Table of maximum shift of a host atom and outward shift of the neighbours for point defects in crystals that contain phosphorus

The maximum shift of a host atom and outward shift of the neighbours given here for 15 point defects in crystals that contain phosphorus are results of PBEsol calculations carried out with VASP 6.6.1.

```
crystal      crystal structure                                                       defect  max. shift of a host atom (Å)  mean outward shift of neighbours (Å)
Al3AsP2                   P3m1             Al-on-P antisite (site 2 of 2), cell of 24 atoms                            0.2                                 0.163
GaIn3As3P                  R3m                          As-on-Ga antisite, cell of 32 atoms                            0.1                                 0.072
AlInAsP                    R3m  Al-on-As antisite (next to 3 Al and 1 In), cell of 32 atoms                            0.1                                 0.063
AlGa2As2P                 P3m1           Ga-on-As antisite (next to 4 Ga), cell of 24 atoms                            0.1                                 0.015
Al2Ga2AsP3                 R3m            Al-on-Ga antisite (next to 4 P), cell of 32 atoms                            0.0                                 0.003
TaNb3P4                     C2                           P-on-Ta antisite, cell of 32 atoms                            0.1                                -0.002
CsPH2O4                 P2_1/m                                 Cs vacancy, cell of 31 atoms                            0.2                                -0.016
NiP3                      Im-3                                  P vacancy, cell of 31 atoms                            0.2                                -0.022
AlGaIn2AsP3               Amm2                          Al-on-In antisite, cell of 32 atoms                            0.1                                -0.133
GaAlP2                    P3m1          P vacancy (next to 1 Al and 3 Ga), cell of 35 atoms                            0.3                                -0.203
Ga3BSbP3                  P3m1                                  B vacancy, cell of 31 atoms                            1.6                                -0.203
Al2In3As3P2                R3m                   Al vacancy (site 2 of 2), cell of 29 atoms                            0.4                                -0.205
Ga4InP5                    R3m                    P vacancy (site 4 of 5), cell of 29 atoms                            0.3                                -0.207
Al2GaIn3P6                P3m1                    P vacancy (site 3 of 6), cell of 35 atoms                            0.3                                -0.321
In2AsP                   P-4m2                                 As vacancy, cell of 31 atoms                            0.5                                -0.346
```

- The largest outward shift of the neighbours in the table is found for the Al-on-P antisite in Al3AsP2 (0.163 Å), the smallest for the As vacancy in In2AsP (-0.346 Å).
- Crystals with a larger outward shift of the neighbours tend to have a smaller maximum shift of a host atom.
- The Al-on-P antisite in Al3AsP2 does not follow this tendency. Compared with the Al-on-Ga antisite in Al2Ga2AsP3, it has the larger outward shift of the neighbours (0.163 Å against 0.003 Å), but the larger maximum shift of a host atom (0.2 Å against 0.0 Å).
- The B vacancy in Ga3BSbP3 and the Al vacancy in Al2In3As3P2 have nearly the same outward shift of the neighbours (-0.203 Å and -0.205 Å), but their maximum shift of a host atom differs clearly (1.6 Å and 0.4 Å).